**Results for crystals of space group P3m1 that contain sulfur: formation energy, volume per atom and band gap**

The table lists the formation energy, volume per atom and band gap of 15 crystals of space group P3m1 that contain sulfur, calculated with PBE+D3 in VASP 6.6.1. The mean atomic mass in the table was obtained from the chemical formula and was not a result of the calculations.

```
crystal     mean atomic mass (u)  formation energy (eV/atom)  volume per atom (Å³)  band gap (eV)
Cd3Sn3Se5S                    93                      −0.411                 31.92           0.45
Be3Cd3Se5S                    66                      −0.615                 21.96           0.96
Cd3Hg3Se5S                   114                      −0.388                 28.44           0.00
Ga4TeSe2S                     75                      −0.534                 25.62           0.60
Al4Te2SeS                     59                      −0.531                 27.39           1.02
Ga4TeSeS2                     69                      −0.551                 24.81           0.38
Ga4Te2SeS                     81                      −0.460                 27.18           0.22
Mg3Cd3Se5S                    70                      −0.961                 26.67           1.21
In4Se3S                       91                      −0.545                 29.29           0.38
Ga3InS4                       57                      −0.671                 23.07           1.22
In4TeSe2S                     97                      −0.479                 30.66           0.23
In4TeSeS2                     91                      −0.488                 29.81           0.26
Al4Se3S                       47                      −0.762                 24.36           1.21
Al4TeSe2S                     53                      −0.637                 25.84           0.86
Zn2SeS                        60                      −0.775                 21.10           1.52
```

The volume per atom was largest for Cd3Sn3Se5S (31.92 Å³) and smallest for Zn2SeS (21.10 Å³). When the crystals were compared pairwise, the one with the higher mean atomic mass usually also had the larger volume per atom. For Be3Cd3Se5S and Al4TeSe2S, the relation was reversed: Be3Cd3Se5S had the higher mean atomic mass (66 u, compared with 53 u), yet its volume per atom (21.96 Å³) was smaller than that of Al4TeSe2S (25.84 Å³). The series Al4TeSe2S 25.84 Å³, Ga4TeSe2S 25.62 Å³, In4TeSe2S 30.66 Å³ differed only in one element, taken from successive rows of the same group, yet the volume per atom varied non-monotonically. Band gaps calculated with PBE+D3 are usually smaller than measured ones. Calculations of this kind do not show whether all of these crystals can be made, and some of them exist only on paper.